# Transverse speed of sound, volume per atom and Poisson's ratio for crystals that contain gallium

For a first look at crystals that contain gallium, the table shows the transverse speed of sound, volume per atom and Poisson's ratio of 16 of them, as calculated with PET-OMat-S in UPET 0.3.1. The mean atomic mass is worked out from the formula, not from the calculations.

```
crystal	mean atomic mass (u)	transverse speed of sound (km/s)	volume per atom (Å³)	Poisson's ratio
Al2Ga3BN6 (P3m1)	29.8	5.15	10.27	0.23
Sc2Al2GaN5 (Imm2)	28.4	4.31	12.38	0.31
Be2AlGaIr4 (R-3m)	110.5	2.76	12.59	0.30
Al2GaIn2N5 (R3m)	42.3	3.93	12.95	0.26
Y4Sc3GaN8 (P2/m)	42.0	4.34	12.96	0.24
Ti2GaFe3 (P6_3/mmc)	55.5	3.14	13.23	0.31
GaB3Sb2AsP (Pm)	56.4	3.41	17.64	0.23
Ga3InAs2N2 (Fmm2)	62.7	2.70	18.28	0.29
Li2AlGa2Sn (Cm)	49.8	2.06	19.76	0.32
Ga5InP6 (P3m1)	54.1	3.28	21.77	0.24
NbGaBi (Cc)	123.9	2.12	22.10	0.29
GaAlAs2 (Pmn2_1)	61.6	3.02	23.67	0.24
Ga6Sb3AsP2 (P31m)	76.7	2.52	25.86	0.26
GaIn4Bi2P3 (Imm2)	104.0	1.79	30.22	0.32
AlGaAg2Te4 (Pc)	102.9	1.72	31.58	0.33
Al2GaInSb4 (Cm)	90.7	2.26	31.64	0.27
```

As a general tendency, the transverse speed of sound is lower where the volume per atom is larger. Here is one case that does not fit: the volume per atom is 17.64 Å³ for GaB3Sb2AsP and 12.59 Å³ for Be2AlGaIr4, while the transverse speed of sound is 3.41 km/s for GaB3Sb2AsP and 2.76 km/s for Be2AlGaIr4, so GaB3Sb2AsP has the higher transverse speed of sound of the two. The 5 crystals that contain nitrogen have a mean transverse speed of sound of 4.09 km/s. For the others, the mean is 2.55 km/s.